Single layers: density of states near the Fermi level and mean nearest-neighbour distance

The table below lists the density of states near the Fermi level and mean nearest-neighbour distance of 12 single layers. I calculated all values with PW91 in GPAW 26.7.0.

```
crystal  DOS within 0.2 eV of the Fermi level (states/eV per atom)  mean nearest-neighbour distance (Å)
NbSO                                                          1.21                                 2.22
NbSeO                                                         1.21                                 2.27
NiSBr                                                         0.63                                 2.31
NbTeO                                                         1.06                                 2.35
ReSeS                                                         0.75                                 2.45
VWSe4                                                         0.65                                 2.52
V2Te3S                                                        0.43                                 2.53
NbWSe4                                                        0.60                                 2.58
TaWSe4                                                        0.57                                 2.58
Ti2Te3S                                                       0.39                                 2.61
HfBiCl                                                        0.60                                 2.79
SnTeSe                                                        0.73                                 2.89
```

A higher density of states near the Fermi level tends to come with a smaller mean nearest-neighbour distance here, although the pattern is not strict. Compare SnTeSe with V2Te3S: with density of states near the Fermi level values of 0.73 states/eV per atom and 0.43 states/eV per atom, the density of states near the Fermi level of SnTeSe is higher. Its mean nearest-neighbour distance, however, is larger, at 2.89 Å against 2.53 Å. If I take only the 3 crystals that contain oxygen, the mean density of states near the Fermi level is 1.16 states/eV per atom. Without them it is 0.59 states/eV per atom.